## Comparing crystals of space group Cm by band gaps

None of the numbers below were measured. The band gaps of these 6 crystals of space group Cm were calculated with evGW0@PBEsol in VASP 6.6.1. For the geometry, an earlier relaxation with HSE06 was used. Unlike the other properties, the mean atomic mass needs no calculation beyond simple arithmetic, since it comes straight from the formula.

```
crystal        mean atomic mass (u)  band gap (eV)
Ga2B3N5                        24.2           4.18
Al3Ga3Sb2As3P                  65.8           1.35
Ga2PN                          46.1           1.17
Ge4Te3Se                       94.0           0.48
B2SbAs                         54.6           1.15
Ge2Bi2Te5                     133.5           0.43
```

Of all the crystals here, Ga2B3N5 has the largest band gap (4.18 eV) and Ge2Bi2Te5 the smallest (0.43 eV). There is a clear tendency here for a higher mean atomic mass to come with a smaller band gap. Al3Ga3Sb2As3P and Ga2PN go against this trend. Al3Ga3Sb2As3P has the higher mean atomic mass (65.8 u against 46.1 u), yet its band gap is larger, at 1.35 eV against 1.17 eV. On average, the band gap is 2.23 eV for the 3 crystals that contain gallium and 0.69 eV for the others.